### Minimum direct gap, ionisation energy and electron affinity in films with (110) faces

This entry collects minimum direct gap, ionisation energy and electron affinity for 8 films with (110) faces. None of the values is measured: I calculated all of them in PySCF with PBEsol. The structures used here had been relaxed beforehand with PBE, not with the method of the calculations themselves.

| crystal | crystal structure | film | minimum direct gap (eV) | ionisation energy (eV) | electron affinity (eV) |
|---|---|---|---|---|---|
| BP(110) | zinc blende | 6.4 Å | 1.5 | 5.8 | 5.27 |
| AlP(110) | zinc blende | 9.7 Å | 1.2 | 5.7 | 4.80 |
| AlAs(110) | zinc blende | 8.1 Å | 1.6 | 5.4 | 4.35 |
| Al3SbAs2(110) | – | 12 Å, Sb at the surface | 1.0 | 4.7 | 4.25 |
| InSb(110) | zinc blende | 11.7 Å | 0.5 | 4.5 | 4.01 |
| CdS(110) | zinc blende | 4.2 Å | 2.1 | 6.1 | 3.99 |
| CdSe(110) | zinc blende | 4.4 Å | 2.0 | 5.8 | 3.80 |
| BaTe(110) | rock salt | 22.6 Å | 1.2 | 3.4 | 2.21 |

I find the highest ionisation energy for CdS(110) and the lowest for BaTe(110), at 6.1 eV and 3.4 eV respectively. I see a general tendency for the ionisation energy to be higher in crystals whose minimum direct gap is larger. The tendency does not hold for BaTe(110) and Al3SbAs2(110): with 1.2 eV the minimum direct gap of BaTe(110) is larger than the 1.0 eV of Al3SbAs2(110), while the ionisation energy of BaTe(110), 3.4 eV, is lower than that of Al3SbAs2(110), 4.7 eV.